Density and lattice parameter c of crystals of space group P-42m that contain oxygen

The density and lattice parameter c given here for 10 crystals of space group P-42m that contain oxygen were obtained by calculation, with PBE as the method and Quantum ESPRESSO as the code.

| crystal | density (g/cm³) | c (Å) |
|---|---|---|
| MgZn2SnO4 | 5.0 | 4.751 |
| ZrHf3O8 | 9.2 | 5.251 |
| ZrTiGe2O8 | 5.4 | 5.549 |
| ZrHf2TiO8 | 7.8 | 5.090 |
| Zr3HfO8 | 7.0 | 5.272 |
| Hf2TiNbO8 | 8.0 | 5.017 |
| ZrTiNb2O8 | 5.8 | 5.149 |
| Zr2HfTiO8 | 6.7 | 5.106 |
| Zr2HfGeO8 | 7.1 | 5.097 |
| Hf2TiGeO8 | 8.0 | 4.843 |

The values for lattice parameter c and density appear unrelated in this table. Among all entries, ZrTiGe2O8 shows the largest lattice parameter c and MgZn2SnO4 the smallest lattice parameter c, with values of 5.549 Å and 4.751 Å respectively.